Density of states near the Fermi level and substitution energy: values for iridium-doped crystals

Listed here are 11 iridium-doped crystals with their density of states near the Fermi level and substitution energy. The values were calculated with PBEsol, using VASP 6.6.1.

| crystal | crystal structure | defect | DOS within 0.4 eV of the Fermi level (states/eV per atom) | substitution energy (eV) |
|---|---|---|---|---|
| PtRu | P4/mmm | Ir-doped, −1.6% biaxial strain in the (001) plane, cell of 32 atoms | 1.3 | 0.07 |
| ZrCo2 | cubic Laves | Ir-doped, cell of 24 atoms | 1.2 | −0.78 |
| FeRh | CsCl type | Ir-doped, cell of 32 atoms | 1.1 | 0.16 |
| Rh2Ru5 | C2/m | Ir-doped, cell of 35 atoms | 1.0 | −0.14 |
| AlRu | P4/mmm | Ir-doped, +3% biaxial strain in the (001) plane, cell of 32 atoms | 0.7 | −0.85 |
| MnAlCo2 | Heusler | Ir-doped, cell of 32 atoms | 0.7 | −0.35 |
| RuO2 | P4_2/mnm | Ir-doped, cell of 24 atoms | 0.6 | 0.66 |
| NbAlCo2 | Heusler | Ir-doped, cell of 32 atoms | 0.6 | −0.26 |
| NiRuSi2 | P4/mmm | Ir-doped, cell of 32 atoms | 0.4 | 0.42 |
| ZrPtSi2 | Pmn2_1 | Ir-doped, cell of 32 atoms | 0.3 | −0.07 |
| PdPtSiGe | Pm | Ir-doped, cell of 32 atoms | 0.3 | −0.02 |

- Sorting the crystals by density of states near the Fermi level leaves the substitution energy without any clear pattern.
- Among the entries, 3 crystals contain aluminium. Their mean substitution energy is −0.49 eV, while that of the others is 0.04 eV.
- At one end of the range stands Ir-doped RuO2, with a substitution energy of 0.66 eV. At the other stands Ir-doped AlRu, with −0.85 eV.

Defect energies are given for neutral defects, with atoms exchanged with the pure elements.